## Table of change in volume per atom, substitution energy and distance to the site's neighbours for platinum-doped crystals

Calculations with MACE-MPA-0 in MACE 0.3.16 gave the change in volume per atom, substitution energy and distance to the site's neighbours of 10 platinum-doped crystals. These values are collected in the table.

| crystal | crystal structure | defect | change in volume (%) | substitution energy (eV) | mean distance to neighbours (Å) |
|---|---|---|---|---|---|
| CoSi2 | fluorite | Pt-doped, cell of 24 atoms | 2.773 | 0.256 | 2.480 |
| HfCo2 | cubic Laves | Pt-doped, cell of 24 atoms | 1.933 | −0.933 | 2.547 |
| In2Ni3Se2 | R-3m | Pt-doped, cell of 28 atoms | 1.634 | −0.205 | 2.462 |
| FeNi3 | I4/mmm | Pt-doped, cell of 32 atoms | 1.620 | −0.234 | 2.568 |
| Co | hcp | Pt-doped, cell of 36 atoms | 1.619 | −0.115 | 2.551 |
| MgCo2 | P6_3/mmc | Pt-doped, cell of 36 atoms | 1.417 | −1.133 | 2.557 |
| Ge3N4 | Fd-3m | Pt-doped, cell of 28 atoms | 0.938 | 2.111 | 2.065 |
| AlNi | R-3m | Pt-doped, +1.6% biaxial strain in the (0001) plane, cell of 32 atoms | 0.814 | −0.947 | 2.687 |
| W | bcc | Pt-doped, cell of 32 atoms | 0.188 | 0.890 | 2.791 |
| CaRh2 | cubic Laves | Pt-doped, cell of 24 atoms | 0.153 | −0.963 | 2.709 |

For Pt-doped CoSi2, the change in volume per atom is 2.773 %. No other crystal here reaches that. At the other end stands Pt-doped CaRh2, with 0.153 %. Crystals with a larger change in volume per atom mostly have a smaller distance to the site's neighbours. Pt-doped HfCo2 is an exception. Its change in volume per atom is larger than that of Pt-doped Ge3N4, 1.933 % against 0.938 %. Yet its distance to the site's neighbours is larger, 2.547 Å against 2.065 Å. Averaged over the 4 crystals that contain cobalt, the change in volume per atom is 1.935 %. Averaged over the others, it is 0.891 %.

The defects considered are neutral. Energies use the pure elements as the source and sink of atoms.